GFN1-xTB calculations in tblite gave the maximum zone-centre phonon frequency without LO shift, Poisson's ratio and mean nearest-neighbour distance listed here for 11 crystals that contain tin. Mean atomic masses were taken from the formulas and were not a result of the calculations.

```
crystal,"max. phonon at Γ, no LO shift (cm⁻¹)",Poisson's ratio,mean atomic mass (u),mean nearest-neighbour distance (Å)
Si7SnC8 (P3m1),870.2,0.241,25.7,1.936
Si3SnC4 (P-43m),726.7,0.248,31.4,1.945
Si5Sn (P2/m),487.9,0.291,43.2,2.427
Si3Sn (R3m),457.9,0.307,50.7,2.437
Si5Sn (I-4m2),454.3,0.306,43.2,2.440
Si5Ge8Sn3 (Cm),357.7,0.306,67.3,2.473
Si6SnPb (P-42m),426.1,0.326,61.8,2.482
Si4Ge7Sn3 (R3m),345.4,0.313,69.8,2.491
SiGe3Sn2 (P3m1),362.2,0.372,80.6,2.530
Ge7Sn3 (R3m),243.8,0.353,86.5,2.540
SiSn (zinc blende),360.6,0.333,73.4,2.613
```

In mean nearest-neighbour distance, the table spanned 1.936 Å (Si7SnC8) to 2.613 Å (SiSn). Where the mean atomic mass was higher, the mean nearest-neighbour distance was mostly larger too. The comparison of Si3Sn with Si5Sn (I-4m2) ran the other way. With 50.7 u against 43.2 u, Si3Sn had the higher mean atomic mass, yet its mean nearest-neighbour distance of 2.437 Å was smaller than the 2.440 Å of Si5Sn (I-4m2).